# A table of volumes per atom for crystals that contain indium

For 12 crystals that contain indium, the volumes per atom were calculated with MACE-MPA-0 using MACE, and the results are collected in the following table. Derived from the formula alone, the mean atomic mass is not a calculated result.

| crystal | mean atomic mass (u) | volume per atom (Å³) |
|---|---|---|
| ZnGa2In2CuO8 (Pm) | 45 | 12.149 |
| ScGaInN3 (I4mm) | 45 | 12.120 |
| ScTiIn2O6 (I4/m) | 42 | 12.482 |
| In2Pd (I4/mmm) | 112 | 20.546 |
| Al2In2AsP3 (Pmm2) | 56 | 24.110 |
| Sr2TaInO6 (P2_1/c) | 57 | 13.873 |
| In2CdO4 (Imma) | 58 | 14.387 |
| GaInTeSe (Fmmm) | 98 | 29.565 |
| AlGaInSb3 (Imm2) | 96 | 31.780 |
| Al2In4Sb5N (P3m1) | 95 | 30.602 |
| InAu2 (P6_3/mmc) | 170 | 19.809 |
| Ba2NbInO6 (P4/mmm) | 58 | 15.030 |

At one end of the range lies AlGaInSb3, with a volume per atom of 31.780 Å³. At the other lies ScGaInN3, with 12.120 Å³. A tendency can be seen for the mean atomic mass to be higher in crystals whose volume per atom is larger.

Compared with InAu2, Al2In4Sb5N has the larger volume per atom (30.602 Å³ against 19.809 Å³). Even so, its mean atomic mass is lower: 95 u against 170 u. Averaged over the 3 crystals that contain aluminium, the volume per atom is 28.831 Å³. For the remaining crystals the mean is 16.662 Å³.